### Films that contain sulfur: calculated electron affinity and band gap

The values of electron affinity and band gap below were calculated, not measured. They cover 8 films that contain sulfur and were obtained with HSE06 in VASP. The geometries used here were relaxed with r2SCAN first.

```
crystal            crystal structure    film  electron affinity (eV)  band gap (eV)
ThSO(100)                     P4/nmm   7.9 Å                   2.333            3.2
ZnCu2GeSe2S2(110)             Pmn2_1  10.0 Å                   3.509            2.1
Cu2S(001)                   P4_32_12  13.0 Å                   3.183            2.1
RuS2(001)                       Pa-3  11.2 Å                   3.805            1.9
ZnHgS2(10-10)                 P6_3mc  10.2 Å                   4.388            1.7
Pb4Te2SeS(010)                  C2/m   8.8 Å                   3.432            1.6
PtS(101)                    P4_2/mmc   9.0 Å                   4.867            1.2
HgS(110)                 zinc blende  16.7 Å                   5.042            1.0
```

The band gap and the electron affinity tend to move in opposite directions. The tendency does not hold for RuS2(001) and Pb4Te2SeS(010). RuS2(001) has a larger band gap (1.9 eV vs. 1.6 eV). Its electron affinity is nonetheless larger (3.805 eV vs. 3.432 eV). The largest band gap belongs to ThSO(100). The smallest belongs to HgS(110).